Maximum zone-centre phonon frequency without LO shift, Young's modulus and density of crystals of space group Cm: calculated values

For each of 12 crystals of space group Cm, the table gives the maximum zone-centre phonon frequency without LO shift, Young's modulus and density as calculated with PET-OMAD-S in UPET.

```
crystal       max. phonon at Γ, no LO shift (cm⁻¹)  Young's modulus (GPa)  density (g/cm³)
CaMgMo2N6                                  1493.69                    116              4.1
Ga4InAs2P3                                  359.50                     94              4.8
TaNb3As2N2                                  507.71                    328              9.6
WMoAs2P2                                    427.55                    254              8.7
Al3Ga2Sb2As3                                342.54                     80              4.5
TaNb2Al7Cu                                  367.69                    190              6.0
InB5P6                                      804.30                    234              3.7
Si3Ge11                                     388.56                    105              4.7
AlB5P6                                      785.07                    249              2.9
Sn5Sb                                       131.36                     50              7.3
BiSb3Te4Se2                                 166.22                     43              6.8
Si8GeSn3                                    458.27                     95              3.9
```

Where the maximum zone-centre phonon frequency without LO shift is higher, the Young's modulus is mostly higher too. The tendency does not hold for CaMgMo2N6 and WMoAs2P2. With 1493.69 cm⁻¹ against 427.55 cm⁻¹, CaMgMo2N6 has the higher maximum zone-centre phonon frequency without LO shift, but its Young's modulus, 116 GPa, is lower than that of WMoAs2P2, 254 GPa. Comparing Si8GeSn3 with TaNb2Al7Cu gives another exception, since for Si8GeSn3 a higher maximum zone-centre phonon frequency without LO shift (458.27 cm⁻¹ against 367.69 cm⁻¹) comes together with a Young's modulus that is lower (95 GPa against 190 GPa).